Below are change in volume per atom and distance to the site's neighbours of 17 copper-doped crystals. All values were calculated with EAM using LAMMPS.

| crystal | crystal structure | defect | change in volume (%) | mean distance to neighbours (Å) |
|---|---|---|---|---|
| FeCo | CsCl type | Cu-doped, cell of 32 atoms | 0.416 | 2.470 |
| CoNi2 | I4/mmm | Cu-doped, cell of 27 atoms | 0.191 | 2.505 |
| Co | fcc | Cu-doped, cell of 27 atoms | 0.170 | 2.518 |
| TaCo2 | cubic Laves | Cu-doped, cell of 24 atoms | 0.139 | 2.402 |
| Ta2Al5Ag | P4/mmm | Cu-doped, cell of 32 atoms | 0.117 | 2.822 |
| FeNi | P4/mmm | Cu-doped, cell of 32 atoms | 0.078 | 2.538 |
| FeCoPd2 | Pmmm | Cu-doped, cell of 32 atoms | 0.063 | 2.668 |
| FeCoPt2 | P4/mmm | Cu-doped, cell of 32 atoms | -0.021 | 2.639 |
| W | bcc | Cu-doped, cell of 32 atoms | -0.310 | 2.706 |
| AuPd | R-3m | Cu-doped, cell of 32 atoms | -0.481 | 2.796 |
| FePd3 | Cu3Au type | Cu-doped, cell of 32 atoms | -0.485 | 2.686 |
| PdPt | R-3m | Cu-doped, cell of 32 atoms | -0.756 | 2.724 |
| TiAg | P4/nmm | Cu-doped, cell of 32 atoms | -0.841 | 2.886 |
| Pd2Pt | P-3m1 | Cu-doped, cell of 27 atoms | -0.882 | 2.722 |
| Ag | fcc | Cu-doped, cell of 27 atoms | -0.943 | 2.855 |
| Ti | hcp | Cu-doped, cell of 36 atoms | -0.957 | 2.894 |
| TiAu4 | I4/m | Cu-doped, cell of 30 atoms | -1.022 | 2.866 |

Of all entries, Cu-doped FeCo reaches the largest change in volume per atom (0.416 %), while Cu-doped TiAu4 has the smallest (-1.022 %). As a rule, the entries with larger distances to the site's neighbours show smaller changes in volume per atom. Compare Cu-doped Ta2Al5Ag with Cu-doped FePd3: distance to the site's neighbours 2.822 Å and 2.686 Å, change in volume per atom 0.117 % and -0.485 %. Here the larger distance to the site's neighbours comes with the larger change in volume per atom. For the remaining entries the mean change in volume per atom is -0.589 %, against 0.160 % for the 6 that contain cobalt.